**Fermi velocity and mean nearest-neighbour distance across crystals that contain nitrogen**

Calculated Fermi velocity and mean nearest-neighbour distance for 8 crystals that contain nitrogen. Method: vdW-DF-cx. Code: VASP 6.6.1.

| crystal | mean Fermi velocity (×10⁵ m/s) | mean nearest-neighbour distance (Å) |
|---|---|---|
| TaWN2 (P3m1) | 2.63 | 1.971 |
| ZnSnN2 (P-6m2) | 2.86 | 1.991 |
| TaCrN2 (Imm2) | 2.70 | 2.111 |
| TiTaN2 (P-6m2) | 2.52 | 2.175 |
| WN (NiAs type) | 4.41 | 2.181 |
| WN (WC type) | 7.27 | 2.189 |
| TaMoN2 (P-6m2) | 4.81 | 2.198 |
| ZrN (rock salt) | 10.19 | 2.283 |

Trend: larger mean nearest-neighbour distance, higher Fermi velocity. It holds for most rows, not all. One case that does not fit: TiTaN2 against ZnSnN2. The mean nearest-neighbour distance of TiTaN2 is larger (2.175 Å against 1.991 Å). Its Fermi velocity is lower (2.52 ×10⁵ m/s against 2.86 ×10⁵ m/s).